# Comparing lattice parameter a and phonon-limited hole mobility at 300 K among crystals of space group Imm2

For 13 crystals of space group Imm2, the lattice parameter a and phonon-limited hole mobility at 300 K were computed with r2SCAN. The program used was VASP. The table summarises the results. For the mobility, the bands were fitted to HSE06 in VASP, and the electron–phonon couplings come from a GGA in Quantum ESPRESSO.

```
crystal    a (Å)  hole mobility at 300 K (cm²/(V s))
Ga2SeS2    3.701                                  20
Al2GaSbP2  4.031                                 671
Ga3SbAsP   4.070                                1265
B3SbAsP    3.427                                4473
Ga2S3      3.674                                  13
B3P2N      3.009                                 717
AlGa2N3    3.154                                  69
Al3SbAsP   4.084                                 600
Al2SeS2    3.694                                  19
Al2GaAsP2  3.919                                 216
Ga2Se3     3.856                                  20
AlB2N3     2.724                                 170
Al2GaN3    3.122                                  43
```

If we compare phonon-limited hole mobility at 300 K and lattice parameter a, no consistent pattern emerges in this set. It is useful to divide the table into two groups. For the 4 crystals that contain antimony, the mean phonon-limited hole mobility at 300 K is 1752 cm²/(V s). For the other crystals it is 143 cm²/(V s).

It should be kept in mind that such calculations cannot show whether every one of these crystals can be made, and some of them exist only on paper.